# Tin vacancies: maximum shift of a host atom, outward shift of the neighbours and gap between filled and empty levels

The table below has 9 tin vacancies in it. The columns are maximum shift of a host atom, outward shift of the neighbours and gap between filled and empty levels. None of it is measured. It all comes from PBE+D3(BJ) runs in GPAW.

```
crystal   crystal structure                                                                              defect  max. shift of a host atom (Å)  mean outward shift of neighbours (Å)  gap between filled and empty levels (eV)
GeSn2Se6               C2/m                                                        Sn vacancy, cell of 26 atoms                            2.3                                 -0.43                                       0.1
Sn4Se7S                  Pm                                          Sn vacancy (site 1 of 4), cell of 23 atoms                            2.2                                 -0.40                                       0.2
TiSnS4                P-3m1                                                        Sn vacancy, cell of 23 atoms                            1.7                                 -0.28                                       0.3
Sn3SeS5                P3m1                                          Sn vacancy (site 2 of 3), cell of 35 atoms                            1.1                                  0.00                                       0.7
HfSnS4                 P3m1                                                        Sn vacancy, cell of 23 atoms                            1.0                                 -0.02                                       0.7
Sn2SeS3                P3m1  Sn vacancy (next to 6 S), −1% biaxial strain in the (0001) plane, cell of 23 atoms                            1.0                                 -0.01                                       0.8
SnSe2             CdI2 type                                                        Sn vacancy, cell of 26 atoms                            1.0                                 -0.10                                       0.1
SnS2              CdI2 type              Sn vacancy, −2.4% biaxial strain in the (0001) plane, cell of 26 atoms                            0.8                                 -0.05                                       0.3
ZnSnSe2                 R3m                                                        Sn vacancy, cell of 27 atoms                            0.2                                  0.02                                       0.0
```

The maximum shift of a host atom and the outward shift of the neighbours mostly pull in opposite directions. The crystals with the larger maximum shift of a host atom tend to have the smaller outward shift of the neighbours. But look at the Sn vacancy in Sn3SeS5 and the Sn vacancy in SnS2. The Sn vacancy in Sn3SeS5 has the larger maximum shift of a host atom, 1.1 Å against 0.8 Å. Yet its outward shift of the neighbours is larger: 0.00 Å against -0.05 Å. Which crystal has the largest outward shift of the neighbours? That's the Sn vacancy in ZnSnSe2, at 0.02 Å. The smallest belongs to the Sn vacancy in GeSn2Se6, at -0.43 Å.